**Crystals with the cubic Laves structure: density, shear modulus, elastic constant C44 and Debye temperature**

The table below lists the density, shear modulus, elastic constant C44 and Debye temperature of 6 crystals with the cubic Laves structure, calculated with CHGNet 0.3.0 in the chgnet package.

| crystal | density (g/cm³) | shear modulus (GPa) | C44 (GPa) | elastic Debye temperature (K) |
|---|---|---|---|---|
| ScAl2 | 3.0 | 12.2 | 15.0 | 258.59 |
| LaAl2 | 4.7 | 11.8 | 9.9 | 188.64 |
| DyAl2 | 5.9 | 11.7 | 11.2 | 174.42 |
| HfZn2 | 10.3 | 19.1 | 20.8 | 179.94 |
| HfCd2 | 10.6 | 29.2 | 31.8 | 202.74 |
| HfCo2 | 12.2 | 33.6 | 32.7 | 235.54 |

- The density ranges from 3.0 g/cm³ for ScAl2 to 12.2 g/cm³ for HfCo2.
- In general, the higher the density, the higher the elastic constant C44, although the trend is not strict.
- The trend does not hold for every pair. LaAl2 has the higher density (4.7 g/cm³ against 3.0 g/cm³), yet its elastic constant C44 is lower than that of ScAl2 (9.9 GPa against 15.0 GPa).
- The 3 crystals that contain aluminium have a mean density of 4.5 g/cm³. The others have a mean of 11.0 g/cm³.